# Comparing outward shift of the neighbours and maximum shift of a host atom across point defects in crystals that contain oxygen

Here we look at 14 point defects in crystals that contain oxygen. Their outward shift of the neighbours and maximum shift of a host atom were calculated with PET-OMAD-S, using UPET 0.3.1, and are given in the table.

| crystal | crystal structure | defect | mean outward shift of neighbours (Å) | max. shift of a host atom (Å) |
|---|---|---|---|---|
| TiIr2RuO8 | Cmm2 | Ir vacancy (site 2 of 2), cell of 23 atoms | 0.15 | 0.289 |
| AlGaO3 | Cc | Ga-on-Al antisite, cell of 30 atoms | 0.07 | 0.170 |
| CaCuO2 | P4/mmm | Ca-on-Cu antisite, cell of 32 atoms | 0.10 | 0.223 |
| ReWO6 | P4/mmm | O vacancy (next to 2 W), cell of 31 atoms | 0.07 | 0.132 |
| Cu6SnO8 | Fm-3m | Sn-on-Cu antisite, cell of 30 atoms | 0.05 | 0.072 |
| Sr3Ir2O7 | Ccce | Sr vacancy (8-fold site), cell of 47 atoms | 0.11 | 0.414 |
| RuBiO3 | R3c | Bi-on-Ru antisite, cell of 30 atoms | 0.19 | 0.426 |
| NbWO4 | Cmmm | W vacancy, cell of 23 atoms | 0.17 | 0.274 |
| MgZnCd2O4 | Pm | Zn-on-Cd antisite (site 1 of 2), cell of 32 atoms | -0.18 | 0.216 |
| YTaPb2O6 | Amm2 | Pb vacancy, cell of 29 atoms | 0.41 | 0.691 |
| HfO2 | P2_1/c | O vacancy (4-fold site), cell of 23 atoms | 0.00 | 0.071 |
| SiGeSn2O8 | Immm | Ge-on-Sn antisite, cell of 24 atoms | -0.09 | 0.117 |
| HfWO4 | P4/mmm | W vacancy, cell of 23 atoms | 0.27 | 0.270 |
| WSnO4 | I4_1md | W vacancy, cell of 23 atoms | 0.28 | 0.503 |

Looking at the outward shift of the neighbours, the two ends are the Pb vacancy in YTaPb2O6 (0.41 Å) and the Zn-on-Cd antisite in MgZnCd2O4 (-0.18 Å). Crystals with a larger maximum shift of a host atom mostly also have a larger outward shift of the neighbours. This does not hold for the Sr vacancy in Sr3Ir2O7 and the W vacancy in HfWO4, though: the maximum shift of a host atom of the Sr vacancy in Sr3Ir2O7 is larger (0.414 Å compared with 0.270 Å), yet its outward shift of the neighbours is smaller than that of the W vacancy in HfWO4 (0.11 Å compared with 0.27 Å).